### Properties of germanium-doped crystals: distance to the site's neighbours, change in volume per atom and maximum gap near the Fermi level

In the following table, 19 germanium-doped crystals are compared by their distance to the site's neighbours, change in volume per atom and maximum gap near the Fermi level, as calculated with PBEsol in Quantum ESPRESSO.

```
crystal    crystal structure                                                                defect  mean distance to neighbours (Å)  change in volume (%)  max. gap near the Fermi level (eV)
SnO2                P4_2/mnm                                            Ge-doped, cell of 24 atoms                             2.32                  6.82                                 1.1
Si3N4                   P31c                                            Ge-doped, cell of 28 atoms                             2.17                  6.02                                 1.4
LaB2ClO4                 P-1                                            Ge-doped, cell of 32 atoms                             1.82                  3.26                                 2.0
Si3Sn3N8                  Pm                                            Ge-doped, cell of 28 atoms                             1.89                  1.82                                 1.4
CaLi2SiO4              I-42m                                            Ge-doped, cell of 32 atoms                             1.76                  1.55                                 4.9
Zn2SiO4                I-42d                                            Ge-doped, cell of 28 atoms                             1.76                  1.55                                 2.5
Ga3InO6                   R3                                            Ge-doped, cell of 40 atoms                             1.97                  1.10                                 1.9
Al4As3P                  R3m                                            Ge-doped, cell of 32 atoms                             2.45                  1.00                                 1.0
GaAlN2                  P3m1  Ge-doped, +1.6% biaxial strain in the (0001) plane, cell of 32 atoms                             1.97                  0.79                                 2.2
BaCd2P2                P-3m1                                            Ge-doped, cell of 30 atoms                             2.69                  0.65                                 0.4
LaAlO3                  Cmcm                                            Ge-doped, cell of 30 atoms                             1.89                  0.64                                 2.3
SiO2                  P3_221                                            Ge-doped, cell of 27 atoms                             1.74                  0.54                                 5.2
AlGaIn2N4                I-4                                            Ge-doped, cell of 32 atoms                             1.90                  0.52                                 0.9
YAl2InN4                P3m1    Ge-doped, +3% biaxial strain in the (0001) plane, cell of 32 atoms                             2.00                  0.49                                 1.0
AlGa2AsP2               P3m1                                            Ge-doped, cell of 24 atoms                             2.43                  0.42                                 0.7
Al2GaAs2P               P3m1                                            Ge-doped, cell of 24 atoms                             2.45                  0.34                                 0.9
B3As2P                  Imm2                                            Ge-doped, cell of 30 atoms                             2.07                 -0.09                                 0.9
Sc3InN4                 R-3m                                            Ge-doped, cell of 32 atoms                             2.13                 -1.96                                 0.4
GaPbBO4                 Pnma                                            Ge-doped, cell of 28 atoms                             1.92                 -3.24                                 2.5
```

Although the distance to the site's neighbours of Ge-doped Zn2SiO4 (1.76 Å) is close to that of Ge-doped SiO2 (1.74 Å), the two crystals differ markedly in maximum gap near the Fermi level, with 2.5 eV and 5.2 eV. A larger distance to the site's neighbours tends to go with a smaller maximum gap near the Fermi level, although the relation is not strict. Against this tendency, the maximum gap near the Fermi level of Ge-doped Si3N4 is larger than that of Ge-doped AlGaIn2N4, 1.4 eV as opposed to 0.9 eV, even though Ge-doped Si3N4 has the larger distance to the site's neighbours of the two (2.17 Å as opposed to 1.90 Å). The 8 crystals that contain oxygen have a mean maximum gap near the Fermi level of 2.8 eV, compared with 1.0 eV for the rest.